## Calculated bulk modulus, mean nearest-neighbour distance and Debye temperature for crystals of 5 elements

Listed below are 11 crystals of 5 elements together with their bulk modulus, mean nearest-neighbour distance and Debye temperature. All values were obtained from PET-MAD-S 1.6 calculations performed in UPET.

| crystal | structure | bulk modulus (GPa) | mean nearest-neighbour distance (Å) | elastic Debye temperature (K) |
|---|---|---|---|---|
| KLi3Tl2I3Br3 | Cm | 19.95 | 3.00 | 135.3 |
| ZnAu2GeTe2Se2 | P1 | 20.85 | 2.47 | 134.0 |
| Na4Ag4Te2SeS | I4mm | 35.90 | 2.86 | 198.3 |
| CsRbNaScF6 | P4/nmm | 42.10 | 2.25 | 314.9 |
| Cu2HgSiTe3Se | Cc | 48.50 | 2.50 | 174.5 |
| AlIn5SbAs3P2 | Cm | 57.51 | 2.56 | 258.0 |
| MgZn2CdSe2S2 | Cmm2 | 60.06 | 2.42 | 271.9 |
| Al5InSbAs3P2 | Cm | 64.71 | 2.45 | 356.6 |
| AlGaCu2SeS3 | P1 | 75.39 | 2.29 | 338.1 |
| BaSrZn2N2F2 | P2_1/m | 80.31 | 2.27 | 308.2 |
| Y2ScAlGaN5 | Cm | 171.73 | 2.11 | 491.7 |

As a tendency, the bulk modulus is higher for crystals whose Debye temperature is higher. CsRbNaScF6 and AlIn5SbAs3P2 run against the tendency: with a Debye temperature of 314.9 K against 258.0 K, CsRbNaScF6 has the higher Debye temperature, whereas its bulk modulus, 42.10 GPa against 57.51 GPa, is lower. For the 4 crystals that contain aluminium, the bulk modulus averages 92.33 GPa. The other crystals average 43.95 GPa. Within the table, the bulk modulus is highest for Y2ScAlGaN5, at 171.73 GPa, and lowest for KLi3Tl2I3Br3, at 19.95 GPa.